## A table of band gap and mean nearest-neighbour distance for crystals that contain lead

We calculated the band gap and mean nearest-neighbour distance of 8 crystals that contain lead with r2SCAN, using the unnamed code, and collected the results in the table below. The mean atomic mass is not a calculated result. It follows from the formula.

| crystal | structure | band gap (eV) | mean atomic mass (u) | mean nearest-neighbour distance (Å) |
|---|---|---|---|---|
| ZrHf2Pb3O9 | Cmmm | 2.9 | 81 | 2.1850 |
| SrCaTiPbO6 | I-4 | 2.3 | 48 | 2.0865 |
| CuPbAsO4 | P-1 | 2.2 | 59 | 1.8111 |
| SnPb3Te4 | Cmmm | 0.6 | 156 | 3.2306 |
| HfPb2 | Cmcm | 0.0 | 198 | 3.0886 |
| GePb | NiAs type | 0.0 | 140 | 2.9951 |
| LaPb3 | Cu3Au type | 0.0 | 190 | 3.4994 |
| Hf2PbC | P6_3/mmc | 0.0 | 144 | 2.4951 |

The 3 crystals that contain oxygen have a mean band gap of 2.5 eV, the rest one of 0.1 eV. Crystals with a higher mean atomic mass tend to have a smaller band gap. SnPb3Te4 and GePb run the other way. The mean atomic mass of SnPb3Te4, at 156 u, is higher than the 140 u of GePb, yet the band gap of SnPb3Te4 is larger, at 0.6 eV against 0.0 eV.